# A table of volume per atom and density for crystals that contain palladium

We calculated the volume per atom and density of 16 crystals that contain palladium with r2SCAN, using VASP 6.6.1, and collect the results here. The column with the mean atomic mass needs no calculation, since it follows from the formula.

```
crystal              mean atomic mass (u)  volume per atom (Å³)  density (g/cm³)
Au2Pd2SnSb (Pmm2)                     141                  21.5             10.9
GaPd2 (P-62m)                          94                  14.7             10.6
PdPb3O4 (I4/mmm)                       99                  16.1             10.2
Pd4S (P-42_1c)                         92                  14.9             10.2
Pd2B (Pnnm)                            75                  12.7              9.7
AuPd5Sn6 (P-3m1)                      120                  20.6              9.7
Pd2Si (P-62m)                          80                  14.2              9.4
Ag2PdH2 (I4/mmm)                       65                  11.6              9.3
PdO (rock salt)                        61                  11.3              9.0
Ni5Pd3Si2Ge2 (P3m1)                    68                  12.8              8.8
CoPd2PtSi4 (Pm)                        72                  14.0              8.6
Ba2Pd4BiAs3 (I4mm)                    113                  23.8              7.9
PdPtS4 (Pca2_1)                        72                  17.1              7.0
Co2PdRuSi8 (Pmmm)                      46                  13.8              5.5
CsNaPdI2Br4 (I-4m2)                    93                  34.8              4.4
Rb2PdBr6 (Fm-3m)                       84                  31.9              4.4
```

If you sort the crystals by volume per atom, the mean atomic mass mostly increases along with it, though a few crystals break the pattern. One exception is CsNaPdI2Br4, with a volume per atom of 34.8 Å³ and a mean atomic mass of 93 u, compared with AuPd5Sn6, with a volume per atom of 20.6 Å³ and a mean atomic mass of 120 u. Its volume per atom is larger, but its mean atomic mass is lower. In this table, CsNaPdI2Br4 has the largest volume per atom, at 34.8 Å³, and PdO the smallest, at 11.3 Å³.